## Minimum direct gap, electron affinity and ionisation energy of films with (11-20) faces

This memo covers 8 films with (11-20) faces. For each one the table gives the minimum direct gap, electron affinity and ionisation energy, calculated with HSE06 in VASP. I did not relax the structures in this step. They had been relaxed with PBEsol beforehand.

<table>
<tr><th>crystal</th><th>crystal structure</th><th>film</th><th>minimum direct gap (eV)</th><th>electron affinity (eV)</th><th>ionisation energy (eV)</th></tr>
<tr><td>AlH3(11-20)</td><td>R-3c</td><td>4.4 Å</td><td>4.3</td><td>3.0</td><td>7.13</td></tr>
<tr><td>NaBiS2(11-20)</td><td>R-3m</td><td>8.1 Å</td><td>2.7</td><td>2.7</td><td>5.23</td></tr>
<tr><td>Mg3Hg2SeS4(11-20)</td><td>R3m</td><td>6.2 Å</td><td>2.6</td><td>3.6</td><td>6.20</td></tr>
<tr><td>MgGeN2(11-20)</td><td>P3m1</td><td>4.8 Å</td><td>2.0</td><td>4.0</td><td>6.01</td></tr>
<tr><td>Ge(11-20)</td><td>P6_3/mmc</td><td>12.0 Å, H-capped</td><td>1.6</td><td>3.3</td><td>4.74</td></tr>
<tr><td>MgSnN2(11-20)</td><td>R3m</td><td>6.8 Å</td><td>1.4</td><td>4.5</td><td>5.83</td></tr>
<tr><td>VGaC2(11-20)</td><td>P6_3mc</td><td>8.3 Å</td><td>1.2</td><td>3.8</td><td>4.88</td></tr>
<tr><td>CdPb3S4(11-20)</td><td>R-3m</td><td>6.1 Å</td><td>1.0</td><td>4.2</td><td>5.09</td></tr>
</table>

In general, a larger minimum direct gap goes with a smaller electron affinity in this set, with some exceptions. An example against the trend: AlH3(11-20) has a larger minimum direct gap than NaBiS2(11-20), 4.3 eV compared with 2.7 eV, and still a larger electron affinity, 3.0 eV compared with 2.7 eV. AlH3(11-20) has the largest minimum direct gap in the table, at 4.3 eV, and CdPb3S4(11-20) the smallest minimum direct gap, at 1.0 eV.